Here we compare 9 films that contain silicon. For each one the table gives the band gap, ionisation energy and electron affinity. The values come from LDA calculations in VASP. We take the structures as relaxed with r2SCAN.

```
crystal         crystal structure              film  band gap (eV)  ionisation energy (eV)  electron affinity (eV)
ThSiO4(110)              I4_1/amd             5.0 Å            3.7                   7.112                     3.4
SiC(11-20)               wurtzite   4.6 Å, H-capped            3.5                   5.617                     2.1
MgSiN2(11-20)                R-3m             5.7 Å            2.2                   4.975                     2.7
SiGe2(101)               I4_1/amd   3.9 Å, H-capped            1.9                   5.037                     3.2
TiSiC2(11-20)                P3m1             9.7 Å            0.9                   4.502                     3.6
SiGe3(11-20)                  R3m   9.9 Å, H-capped            0.8                   4.524                     3.7
Si3Ge2C(11-20)               P3m1             3.6 Å            0.6                   5.156                     4.5
SiGe(100)                    Iba2   6.8 Å, H-capped            0.6                   4.404                     3.8
Si3Sn(100)                   P2/m  22.8 Å, H-capped            0.2                   4.424                     4.2
```

As a rule, a larger electron affinity comes with a smaller band gap. The rule is a tendency, not a law. An exception is ThSiO4(110) against MgSiN2(11-20). Its electron affinity is larger (3.4 eV against 2.7 eV), yet its band gap is larger (3.7 eV against 2.2 eV). The electron affinity ranges from 2.1 eV for SiC(11-20) to 4.5 eV for Si3Ge2C(11-20).